Results for crystals with the fluorite structure that contain fluorine: minimum direct gap and maximum zone-centre phonon frequency without LO shift

We calculated the minimum direct gap and maximum zone-centre phonon frequency without LO shift of 7 crystals with the fluorite structure that contain fluorine with LDA, using Quantum ESPRESSO 7.5, and collect the results here.

```
crystal  minimum direct gap (eV)  max. phonon at Γ, no LO shift (cm⁻¹)
CaF2                       7.630                                   339
CdF2                       3.302                                   318
SrF2                       7.032                                   301
GeF2                       4.066                                   270
PbF2                       4.420                                   261
HgF2                       0.574                                   244
SnF2                       3.273                                   236
```

Of all the crystals listed, CaF2 has the highest maximum zone-centre phonon frequency without LO shift (339 cm⁻¹) and SnF2 the lowest (236 cm⁻¹). As a rule, the minimum direct gap is larger where the maximum zone-centre phonon frequency without LO shift is higher, with some exceptions. One exception is CdF2, with a maximum zone-centre phonon frequency without LO shift of 318 cm⁻¹ and a minimum direct gap of 3.302 eV, compared with PbF2, with a maximum zone-centre phonon frequency without LO shift of 261 cm⁻¹ and a minimum direct gap of 4.420 eV. Its maximum zone-centre phonon frequency without LO shift is higher, but its minimum direct gap is smaller. In the series GeF2 270 cm⁻¹, SnF2 236 cm⁻¹, PbF2 261 cm⁻¹, with one element changing down its group, the maximum zone-centre phonon frequency without LO shift does not follow a single direction.